The table lists the maximum zone-centre phonon frequency without LO shift, density of states near the Fermi level and bulk modulus of 9 crystals of space group C222, calculated with PBEsol in the unnamed plane-wave code.

<table>
<tr><th>crystal</th><th>max. phonon at Γ, no LO shift (cm⁻¹)</th><th>DOS within 0.2 eV of the Fermi level (states/eV per atom)</th><th>bulk modulus (GPa)</th></tr>
<tr><td>V2Zn5Pt</td><td>258</td><td>0.8</td><td>129</td></tr>
<tr><td>NbV2Si6</td><td>434</td><td>0.5</td><td>186</td></tr>
<tr><td>CuAuSn8</td><td>156</td><td>0.5</td><td>62</td></tr>
<tr><td>TaNb2Ge6</td><td>266</td><td>0.4</td><td>161</td></tr>
<tr><td>NiAuSn8</td><td>174</td><td>0.4</td><td>65</td></tr>
<tr><td>CoAuSn8</td><td>197</td><td>0.4</td><td>68</td></tr>
<tr><td>Ti2VSi4Ge2</td><td>391</td><td>0.4</td><td>154</td></tr>
<tr><td>Ti2NbGe6</td><td>285</td><td>0.3</td><td>139</td></tr>
<tr><td>NbMo2Si6</td><td>424</td><td>0.3</td><td>209</td></tr>
</table>

In most pairs of crystals, the one with the higher maximum zone-centre phonon frequency without LO shift also has the higher bulk modulus. NbV2Si6 goes against this: its maximum zone-centre phonon frequency without LO shift is higher than that of NbMo2Si6 (434 cm⁻¹ against 424 cm⁻¹), yet its bulk modulus is lower (186 GPa against 209 GPa). For the 3 crystals that contain tin, the bulk modulus averages 65 GPa. For the others it averages 163 GPa.